The table lists the calculated band gap, layer spacing, mean nearest-neighbour distance and interlayer binding energy of 6 sheets that contain selenium. All values were obtained with PBE+D3(BJ) in VASP 6.6.1.

\begin{tabular}{lrrrrr}
\hline
crystal & form & band gap (eV) & layer spacing (Å) & mean nearest-neighbour distance (Å) & binding energy of the two layers (J/m²) \\
\hline
WSeS & turned 180°, Se over W & 1.03 & 6.250 & 2.4543 & 0.551 \\
TaSe2 & turned 180°, Se over Se & 0.00 & 6.837 & 2.5983 & 0.381 \\
Sb2Se3 & parallel, Se over Sb & 0.32 & 9.718 & 2.8308 & 0.350 \\
GaInSe2 & turned 180°, Se over a hollow & 0.98 & 8.110 & 2.5732 & 0.297 \\
In2SeS & turned 180°, Se over a hollow & 1.13 & 8.143 & 2.5989 & 0.292 \\
Al2SeS & parallel, Se over a hollow & 1.72 & 8.011 & 2.3830 & 0.273 \\
\hline
\end{tabular}

In general, a larger layer spacing is accompanied by a larger mean nearest-neighbour distance. One deviation from the trend is found when GaInSe2 is compared with TaSe2: with a larger layer spacing (8.110 Å against 6.837 Å), GaInSe2 nevertheless has a mean nearest-neighbour distance that is smaller (2.5732 Å against 2.5983 Å). The layer spacing is largest for Sb2Se3 (9.718 Å) and smallest for WSeS (6.250 Å).